Calculated density and mean nearest-neighbour distance for crystals of three elements

This table reports the density and mean nearest-neighbour distance of 15 crystals of three elements, calculated with PBE using VASP 6.6.1. Unlike the other columns, the mean atomic mass comes from the formula alone, not from the calculations.

```
crystal   structure  density (g/cm³)  mean atomic mass (u)  mean nearest-neighbour distance (Å)
CaLiF3         Cmcm              2.6                 20.80                                2.155
Al8P7N          R3m              2.4                 27.92                                2.289
MgZn2O3          C2              4.6                 33.84                                1.991
MgZn3O4       I-42m              4.8                 35.56                                1.992
HfTi3Si8       Imm2              5.1                 45.56                                2.516
Al3FeCo4      Im-3m              6.7                 46.57                                2.466
HfTiO4         Pmmm              6.8                 48.39                                2.015
Zr4AlN3    P6_3/mmc              6.3                 54.24                                2.368
La3YCl12        P-6              3.6                 58.19                                2.889
CuSn3O4      P4/mmm              5.7                 60.46                                2.144
Ga3AlAs4      Pm-3m              5.7                 66.98                                2.686
Si4GeSn3      Pm-3m              5.2                 67.64                                2.783
TiAlRh2      P4/mmm              8.1                 70.17                                2.649
TaWSi4         C2/m              9.3                 79.52                                2.650
ZnCd3Se4      P-43m              5.3                 89.81                                2.574
```

There is a general tendency for the mean atomic mass to be higher where the mean nearest-neighbour distance is larger. One deviation concerns HfTi3Si8 and CuSn3O4, where the mean nearest-neighbour distance is larger for HfTi3Si8 (2.516 Å, compared with 2.144 Å for CuSn3O4) but the mean atomic mass of HfTi3Si8 (45.56 u) is lower than that of CuSn3O4 (60.46 u). Across the table, the mean nearest-neighbour distance ranges from 1.991 Å for MgZn2O3 to 2.889 Å for La3YCl12. Despite nearly equal mean nearest-neighbour distance (2.155 Å for CaLiF3, 2.144 Å for CuSn3O4), these two crystals differ clearly in mean atomic mass (20.80 u and 60.46 u).